Table of mean nearest-neighbour distance and band gap for crystals that contain nitrogen

For 15 crystals that contain nitrogen, the mean nearest-neighbour distance and band gap were calculated with PBE+rVV10L, using VASP, and are given below.

| crystal | structure | mean nearest-neighbour distance (Å) | band gap (eV) |
|---|---|---|---|
| VWN2 | Pmm2 | 2.1226 | 0.000 |
| TaVN2 | Pmm2 | 2.1429 | 0.000 |
| HfSi5N8 | I-4 | 1.7643 | 3.359 |
| YAlInN3 | P3m1 | 2.2500 | 1.573 |
| Ge3N4 | I-43d | 1.8598 | 1.679 |
| Al3InN4 | Pm-3m | 2.1386 | 1.858 |
| Ni3N | P6_322 | 1.8793 | 0.000 |
| KMgScN2 | P-4m2 | 2.3100 | 1.430 |
| HfN | rock salt | 2.2627 | 0.000 |
| Sc2AlN3 | I4/mmm | 2.1012 | 0.252 |
| Sc2InN3 | P-3m1 | 2.2668 | 1.011 |
| Ta4Nb2C3N3 | P-62m | 2.2418 | 0.000 |
| MoN | P6_3mc | 2.1459 | 0.000 |
| Sc2InN3 | I4/mmm | 2.2335 | 0.541 |
| Sc3InN4 | Pm-3m | 2.2794 | 0.466 |

The band gaps did not follow the mean nearest-neighbour distances in any clear way. Although Al3InN4 and MoN were almost equal in mean nearest-neighbour distance (2.1386 Å and 2.1459 Å), their band gap was not: 1.858 eV for Al3InN4 and 0.000 eV for MoN.